None of the values in this table are measured. The lattice parameter c, band gap and formation energy of these 8 crystals of space group I4mm that contain bromine come from LDA calculations carried out in the unnamed code.

```
crystal	c (Å)	band gap (eV)	formation energy (eV/atom)
Cs2ZrI5Br	10.995	1.5	-1.6850
Rb2TeBrCl5	10.029	2.0	-1.4608
Cs2GeI5Br	11.169	0.0	-1.2124
Cs2TiI5Br	10.863	0.6	-1.5634
Cs2SnI5Br	11.117	0.0	-1.3206
Cs2TiIBrCl4	9.629	1.1	-1.9474
Cs2TiBrCl5	9.795	1.7	-2.0535
Rb2TeBr5Cl	10.253	1.6	-1.3642
```

Averaged over the 5 crystals that contain iodine, the band gap is 0.6 eV, compared with 1.8 eV for the remaining ones. Here band gap and lattice parameter c tend to go in opposite directions: where the band gap is larger, the lattice parameter c is mostly smaller. A counterexample is Rb2TeBrCl5, which has a larger band gap than Cs2TiIBrCl4 (2.0 eV against 1.1 eV) and still a lattice parameter c that is larger (10.029 Å against 9.629 Å).